The table below lists the longitudinal speed of sound, elastic constant C44 and estimated Vickers hardness of 13 crystals that contain aluminium, all calculated with PET-OMAD-S in UPET.

| crystal | longitudinal speed of sound (km/s) | C44 (GPa) | estimated Vickers hardness (GPa) |
|---|---|---|---|
| AlIn6Sb7 (I-4m2) | 3.66 | 29.0 | 3.3 |
| AlIn2SbAs2 (I-4m2) | 3.99 | 30.8 | 3.5 |
| AlIn2Sb2N (I-4m2) | 4.10 | 30.0 | 3.5 |
| Al3InSb4 (P-4m2) | 4.24 | 33.8 | 4.0 |
| AlGa2Sb3 (I-4m2) | 4.07 | 36.0 | 4.1 |
| AlGa3InAs5 (R3m) | 4.56 | 28.6 | 4.9 |
| Al4SbAs2P (I-42m) | 5.61 | 47.7 | 5.4 |
| GaAl3As4 (P-43m) | 5.31 | 48.2 | 5.6 |
| Ga3AlAs4 (R3m) | 4.83 | 32.4 | 5.6 |
| Al4PN3 (P-43m) | 9.23 | 99.1 | 10.8 |
| AlB3P4 (P3m1) | 9.21 | 72.8 | 12.8 |
| GaAlN2 (I-42d) | 8.35 | 150.7 | 16.1 |
| Al6GaBN8 (P-42m) | 10.05 | 170.9 | 18.7 |

Looking at elastic constant C44 alone, Al6GaBN8 leads with 170.9 GPa, and AlGa3InAs5 trails with 28.6 GPa. By and large, the higher the elastic constant C44, the higher the estimated Vickers hardness. Not every pair fits. With an elastic constant C44 of 30.8 GPa, AlIn2SbAs2 is ahead of AlGa3InAs5 at 28.6 GPa, but its estimated Vickers hardness of 3.5 GPa is lower than the 4.9 GPa of AlGa3InAs5. The 4 crystals that contain nitrogen have a mean elastic constant C44 of 112.7 GPa, the others one of 39.9 GPa.